# Table of volume per atom and density: crystals that contain iron

The volume per atom and density below were calculated for 9 crystals that contain iron with CHGNet 0.3.0, using the chgnet package. Unlike the other columns, mean atomic mass is taken from the formula rather than calculated.

\begin{tabular}{lrrrr}
\hline
crystal & structure & volume per atom (Å³) & density (g/cm³) & mean atomic mass (u) \\
\hline
FeB2 & P6/mmm & 7.290 & 5.9 & 25.8 \\
FeCo3 & P4/mmm & 10.938 & 8.8 & 58.2 \\
BiFeO3 & R3m & 13.378 & 7.8 & 62.6 \\
FeCo3 & Pmm2 & 10.922 & 8.8 & 58.2 \\
HfFeGe & P-62m & 15.480 & 11.0 & 102.3 \\
FeGe & P6/mmm & 14.410 & 7.4 & 64.2 \\
AlFe & CsCl type & 11.826 & 5.8 & 41.4 \\
MnFeCoPt & P4mm & 13.067 & 11.6 & 91.2 \\
FeCo3 & Cu3Au type & 10.994 & 8.8 & 58.2 \\
\hline
\end{tabular}

Volume per atom ranges from 7.290 Å³ for FeB2 to 15.480 Å³ for HfFeGe. A larger volume per atom tends to go with a higher mean atomic mass. Against this tendency, the volume per atom of AlFe exceeds that of FeCo3 (P4/mmm) (11.826 Å³ against 10.938 Å³), while its mean atomic mass is lower: 41.4 u against 58.2 u.